**Crystals that contain manganese: formation energy, volume per atom, degree of spin polarisation near the Fermi level and net spin moment per atom**

Values of formation energy, volume per atom, degree of spin polarisation near the Fermi level and net spin moment per atom for 13 crystals that contain manganese are given below. They were computed with VASP 6.6.1 using PBEsol.

| crystal | structure | formation energy (eV/atom) | volume per atom (Å³) | degree of spin polarisation (%) | net moment per atom (μB) |
|---|---|---|---|---|---|
| Na2MnAgF6 | Fm-3m | -2.1522 | 14.8 | 100.0 | 0.40 |
| Mn3Al5Ag2 | P4/mmm | -0.1732 | 14.0 | 27.5 | 0.65 |
| Mn3Zn2Ag | Cmmm | 0.2278 | 13.8 | 62.5 | 1.64 |
| MnFe3NiPt3 | P2/m | -0.1544 | 13.0 | 28.2 | 1.70 |
| Mn2CoNiGe2 | P-6m2 | -0.2483 | 11.9 | 17.2 | 0.93 |
| Mn2Fe2Ni3Pt | Amm2 | -0.0193 | 11.8 | 18.3 | 1.74 |
| Mn3Ge | Cu3Au type | -0.0727 | 11.6 | 62.1 | 1.25 |
| MnCoAg2O4 | I-4m2 | -0.6240 | 11.0 | 38.3 | 0.72 |
| Mn2Fe5Co3 | P4/mmm | 0.0350 | 10.8 | 3.7 | 1.95 |
| MnWMoB2 | Cmmm | -0.4886 | 10.4 | 9.7 | 0.40 |
| Ca2MnNiO6 | P4/mmm | -1.9753 | 10.2 | 56.8 | 0.25 |
| Mn2Fe2N | Cmmm | -0.1232 | 9.8 | 2.6 | 1.47 |
| VMnB2O6 | R-3 | -2.2356 | 8.9 | 100.0 | 0.60 |

Net spin moment per atom: maximum 1.95 μB for Mn2Fe5Co3, minimum 0.25 μB for Ca2MnNiO6. The data show a general tendency for formation energy to increase as net spin moment per atom increases. MnFe3NiPt3 and Mn3Ge do not follow this tendency. The net spin moment per atom of MnFe3NiPt3 is larger (1.70 μB vs. 1.25 μB), yet its formation energy is lower than that of Mn3Ge (-0.1544 eV/atom vs. -0.0727 eV/atom). Crystals that contain iron (4 entries) have a mean net spin moment per atom of 1.71 μB, the others one of 0.76 μB.